This screening covered 11 crystals of space group P6_3/mmc. Their refractive index and mean nearest-neighbour distance were computed with r2SCAN in the unnamed code and are collected in the table.

```
crystal	long-wavelength refractive index	mean nearest-neighbour distance (Å)
ScTlS2	2.81	2.750
NaTaO2	2.64	2.189
ScN	2.64	2.143
AlCuSe2	2.62	2.327
ScAuO2	2.57	2.063
AgBiO2	2.45	2.142
GaAgO2	2.36	2.020
Ba3BPO3	2.17	2.148
YAgO2	2.14	2.113
ScInO3	2.06	2.084
Al11InO17	1.75	1.830
```

The refractive index ranges from 1.75 for Al11InO17 to 2.81 for ScTlS2. There is a general trend for the refractive index and the mean nearest-neighbour distance to rise together, although it does not hold for every crystal. The trend has exceptions. ScAuO2 has a higher refractive index than Ba3BPO3 (2.57 against 2.17), yet its mean nearest-neighbour distance, 2.063 Å, is smaller than that of Ba3BPO3, 2.148 Å. The 8 crystals that contain oxygen have a mean refractive index of 2.27, compared with 2.69 for the rest.